Values of volume per atom, density, formation energy and minimum direct gap for 9 crystals that contain indium are given below. They were calculated with CP2K at the PBE level.

```
crystal     structure  volume per atom (Å³)  density (g/cm³)  formation energy (eV/atom)  minimum direct gap (eV)
La2GaInO6         R-3                13.497            6.870                      -2.486                    3.008
Li2ScInI6       Fm-3m                46.768            3.320                      -0.954                    1.741
Li2AlInTe4        I-4                32.089            4.309                      -0.764                    1.724
GaIn3O6           R-3                13.122            6.456                      -1.542                    1.064
Zn3GaInO6         R3m                12.405            5.801                      -1.529                    0.905
AlInBN3          P3m1                10.844            4.967                      -0.336                    0.844
Al2InSbP2       I-4m2                25.673            3.800                      -0.319                    0.838
Al4InSb5          R3m                31.622            4.367                      -0.172                    0.639
AlGa2In3N6       P31m                13.840            5.948                      -0.273                    0.499
```

La2GaInO6 has the largest minimum direct gap in the table, at 3.008 eV. AlGa2In3N6 has the smallest, at 0.499 eV. Crystals with a larger minimum direct gap mostly have a lower formation energy.

Compare Li2ScInI6 with GaIn3O6. The minimum direct gap is 1.741 eV for Li2ScInI6 and 1.064 eV for GaIn3O6. The formation energy is -0.954 eV/atom for Li2ScInI6 and -1.542 eV/atom for GaIn3O6, so Li2ScInI6 has the higher formation energy despite its larger minimum direct gap. Splitting the table, the 5 crystals that contain aluminium average 0.909 eV in minimum direct gap. The others average 1.679 eV.